### Calculated volume per atom, density and net spin moment per atom for crystals that contain iron

Calculated volume per atom, density and net spin moment per atom of 11 crystals that contain iron (HISS, the unnamed code). Unlike the other columns, the mean atomic mass is taken from the formula.

```
crystal,structure,volume per atom (Å³),mean atomic mass (u),density (g/cm³),net moment per atom (μB)
Ba2TaFeO6,Fm-3m,13.1,60.7,7.7,0.500
FeAg2GeSe4,Pmn2_1,25.1,82.5,5.4,0.500
FeRu5Sn6,C2/m,19.2,106.1,9.2,0.579
AlFeAu2O4,R-3m,11.7,67.6,9.6,0.625
FeCoRuGe,F-43m,12.5,72.1,9.6,1.250
FeCoRuGe,P3m1,12.4,72.1,9.6,1.265
FeCoRuGe,R-3m,12.6,72.1,9.5,1.269
Fe2NiPt5,I4/mmm,14.4,143.2,16.5,1.276
FeCo2Ge,Heusler,11.6,61.6,8.8,1.500
FeNi3,Cu3Au type,11.2,58.0,8.6,1.522
FeCo,CsCl type,11.8,57.4,8.1,2.500
```

Where the net spin moment per atom is larger, the volume per atom is mostly smaller. The trend does not hold for Fe2NiPt5 and AlFeAu2O4. Fe2NiPt5 has the larger net spin moment per atom, 1.276 μB against 0.625 μB, but its volume per atom is larger, 14.4 Å³ against 11.7 Å³.